Listed below are 10 crystals of three elements together with their band gap, mean nearest-neighbour distance and effective electron mass. The values come from PBEsol+D3 calculations performed in GPAW.

| crystal | band gap (eV) | mean nearest-neighbour distance (Å) | electron mass (mₑ) |
|---|---|---|---|
| Al2HgS4 (spinel) | 1.462 | 2.420 | 0.143 |
| Ga2PBr (R3m) | 1.013 | 2.478 | 0.374 |
| CuSbBr4 (P2/m) | 0.776 | 2.637 | 0.343 |
| CaSO4 (F-43m) | 5.193 | 1.598 | 0.704 |
| AlInO3 (R3c) | 2.513 | 1.932 | 0.289 |
| Ga3AlN4 (P3m1) | 2.233 | 1.935 | 0.195 |
| GaBP2 (Cm) | 0.796 | 2.063 | 0.307 |
| CuSbI4 (P2/m) | 0.467 | 2.840 | 0.237 |
| Ga3AsP2 (Cm) | 1.016 | 2.376 | 0.164 |
| GaIn2P3 (Imm2) | 0.902 | 2.419 | 0.072 |

Crystals with a larger mean nearest-neighbour distance tend to have a smaller band gap, although the trend is not without exceptions. The trend does not hold for Al2HgS4 and GaBP2. Although the mean nearest-neighbour distance of Al2HgS4 is larger (2.420 Å compared with 2.063 Å), its band gap of 1.462 eV is larger than the 0.796 eV of GaBP2. The largest mean nearest-neighbour distance in the table belongs to CuSbI4 (2.840 Å), and the smallest to CaSO4 (1.598 Å).